Band gaps of crystals that contain indium

This table gives calculated band gaps for 10 crystals that contain indium. The calculations used revPBE and were run in PySCF 2.15.1. The geometries used here had been relaxed with PBEsol first. The mean atomic mass is not a calculated result. It follows from the formula.

| crystal | structure | mean atomic mass (u) | band gap (eV) |
|---|---|---|---|
| CsRbLiInCl6 | F-43m | 55.28 | 2.935 |
| Al2In2As3P | Pm | 67.42 | 0.993 |
| InP | zinc blende | 72.90 | 0.701 |
| In4AsP3 | P-43m | 78.39 | 0.436 |
| In2AsP | R3m | 83.88 | 0.153 |
| InCu5 | P-6m2 | 72.09 | 0.000 |
| InAs | zinc blende | 94.87 | 0.000 |
| InCu2 | P6_3/mmc | 80.64 | 0.000 |
| In4As3P | Pm | 89.38 | 0.000 |
| LaIn3 | Cu3Au type | 120.84 | 0.000 |

As a rule, a higher mean atomic mass comes with a smaller band gap here, with some exceptions. Compare In2AsP and InCu5. The mean atomic mass is 83.88 u for In2AsP and 72.09 u for InCu5, so In2AsP has the higher mean atomic mass. Still, its band gap of 0.153 eV is larger than the 0.000 eV of InCu5.